Using r2SCAN in VASP, we calculated the band gap on the k-point mesh and net spin moment per atom of 15 crystals that contain manganese, and the results are listed below. Structure relaxation was done separately, with PBE+U, ahead of the calculations reported here. Gaps under 0.1 eV are given as zero. Unlike the other columns, the mean atomic mass comes straight from the formula rather than from the calculations.

```
crystal               mean atomic mass (u)  gap on the k-point mesh (eV)  net moment per atom (μB)
Ba3MnRuO7 (I4mm)                        57                           0.0                     0.526
Sr4Mn3MoO12 (P4/mmm)                    40                           0.0                     0.550
MnAlAg2F7 (Ima2)                        39                           1.0                     0.000
NaLi3Mn4O8 (C2/m)                       24                           0.2                     0.000
Mn2GeO4 (P2_12_12_1)                    35                           1.3                     0.000
Mn2FePb2O8 (P2_1/m)                     54                           0.3                     0.000
MnAg3O3 (P4_2/mnm)                      61                           0.0                     0.543
RbMnTlO4 (P1)                           58                           0.1                     0.142
MnSb2O4 (P4_2/mbc)                      52                           1.4                     0.000
K2Mn3PdO6 (R-3m)                        37                           0.0                     0.905
La3MnNiO8 (Cmcm)                        51                           0.8                     0.000
Mn8TlO13 (R-3)                          39                           0.0                     1.409
CaMn3Si4O12 (Im-3)                      25                           3.1                     0.250
Mn4Sb2O9 (Pbam)                         40                           0.0                     1.068
Sr2MnNiO5 (Ima2)                        41                           0.0                     0.556
```

In most cases, the crystals with a larger net spin moment per atom show a smaller band gap on the k-point mesh. Counterexample: CaMn3Si4O12, net spin moment per atom 0.250 μB, band gap on the k-point mesh 3.1 eV, against NaLi3Mn4O8, net spin moment per atom 0.000 μB, band gap on the k-point mesh 0.2 eV. The net spin moment per atom is larger for CaMn3Si4O12, the band gap on the k-point mesh larger.

Not every crystal here is necessarily makeable, and these calculations cannot settle that. Some exist only on paper.